**Table of maximum atomic spin moment, maximum gap near the Fermi level, change in volume per atom and distance to the site's neighbours for iron-doped crystals**

Calculations with PBEsol in GPAW give the maximum atomic spin moment, maximum gap near the Fermi level, change in volume per atom and distance to the site's neighbours of the 7 iron-doped crystals shown in the table.

| crystal | crystal structure | defect | max. spin moment of an atom (μB) | max. gap near the Fermi level (eV) | change in volume (%) | mean distance to neighbours (Å) |
|---|---|---|---|---|---|---|
| GeO2 | P4_2/mnm | Fe-doped, cell of 24 atoms | 1.61 | 0.4 | -0.71 | 1.88 |
| Cs2PtH6 | Fm-3m | Fe-doped, cell of 36 atoms | 2.04 | 1.9 | -0.77 | 1.60 |
| CdTe | zinc blende | Fe-doped, cell of 32 atoms | 3.01 | 0.4 | -1.55 | 2.60 |
| Cd4SeS3 | P-43m | Fe-doped, cell of 32 atoms | 3.14 | 0.7 | -1.61 | 2.34 |
| AlN | zinc blende | Fe-doped, cell of 54 atoms | 3.58 | 1.1 | 0.31 | 1.95 |
| KMnF3 | cubic perovskite | Fe-doped, cell of 40 atoms | 4.37 | 1.4 | -0.75 | 2.06 |
| MnF2 | P4_2/mnm | Fe-doped, cell of 24 atoms | 4.42 | 1.2 | -1.07 | 2.08 |

The distance to the site's neighbours is largest for Fe-doped CdTe and smallest for Fe-doped Cs2PtH6, at 2.60 Å and 1.60 Å respectively. The distance to the site's neighbours and the change in volume per atom tend to run in opposite directions: where the distance to the site's neighbours is larger, the change in volume per atom is usually smaller. The trend does not hold for every pair. Fe-doped AlN has the larger distance to the site's neighbours (1.95 Å against 1.60 Å), yet its change in volume per atom is larger than that of Fe-doped Cs2PtH6 (0.31 % against -0.77 %).